### Calculated effective electron mass and formation energy of crystals that contain carbon

Calculated values of effective electron mass and formation energy are given for 9 crystals that contain carbon. All calculations were carried out in the unnamed plane-wave code at the rVV10 level. These calculations give no indication of whether every crystal listed can be made. Some of the crystals exist only on paper.

| crystal | structure | electron mass (mₑ) | formation energy (eV/atom) |
|---|---|---|---|
| ZnH10C10N2Cl4 | P2_1/c | 4.0 | -0.36 |
| LiC2N3 | Cmcm | 1.1 | -0.19 |
| H4C9SN2 | C2/m | 2.0 | 0.04 |
| C5Br4 | P2_1/c | 1.2 | 0.06 |
| Te3H8C16 | P2_12_12_1 | 3.7 | 0.14 |
| AuC2N3 | Cmcm | 0.3 | 0.34 |
| Si3Ge2SnC6 | P-62m | 0.5 | 0.67 |
| Si3GeSn2C6 | P-62m | 0.4 | 0.84 |
| Te2C | rutile | 0.6 | 1.10 |

Of all entries, Te2C has the highest formation energy, at 1.10 eV/atom, and ZnH10C10N2Cl4 the lowest, at -0.36 eV/atom. For most crystals in the table, a higher formation energy is accompanied by a smaller effective electron mass. Against this tendency, the effective electron mass of Te3H8C16 (3.7 mₑ) is larger than that of LiC2N3 (1.1 mₑ), even though the formation energy of Te3H8C16 (0.14 eV/atom) is higher than that of LiC2N3 (-0.19 eV/atom). When the table is divided into the 4 crystals that contain nitrogen and the rest, mean values of the formation energy of -0.04 eV/atom and 0.56 eV/atom are found.